Below you find the work function and density of states near the Fermi level of 7 films that contain nitrogen. None of these values were measured. They were calculated with vdW-DF in SIESTA. All structures had been relaxed in advance. That relaxation used PBEsol, a different method.

| crystal | crystal structure | film | work function (eV) | DOS within 0.2 eV of the Fermi level (states/eV per atom) |
|---|---|---|---|---|
| SrZn2N2(110) | P2/m | 5.1 Å | 2.174 | 0.063 |
| Sc2CuGeN4(11-20) | P-6m2 | 5.1 Å | 3.869 | 0.304 |
| HfTiNbN3(010) | Imm2 | 6.5 Å | 2.534 | 0.317 |
| TiN(110) | rock salt | 8.9 Å | 2.932 | 0.398 |
| HfTi2N3(10-10) | P-3m1 | 7.9 Å | 3.815 | 0.493 |
| Sr3MnN3(0001) | P6_3/m | 7.8 Å | 1.766 | 0.563 |
| Zr3HfN4(11-20) | P-6m2 | 4.7 Å | 3.088 | 0.635 |

Which crystal has the largest work function? The answer is Sc2CuGeN4(11-20), with 3.869 eV. The smallest work function is found for Sr3MnN3(0001), with 1.766 eV. Does the work function depend on the density of states near the Fermi level here? The table gives no clear sign of it.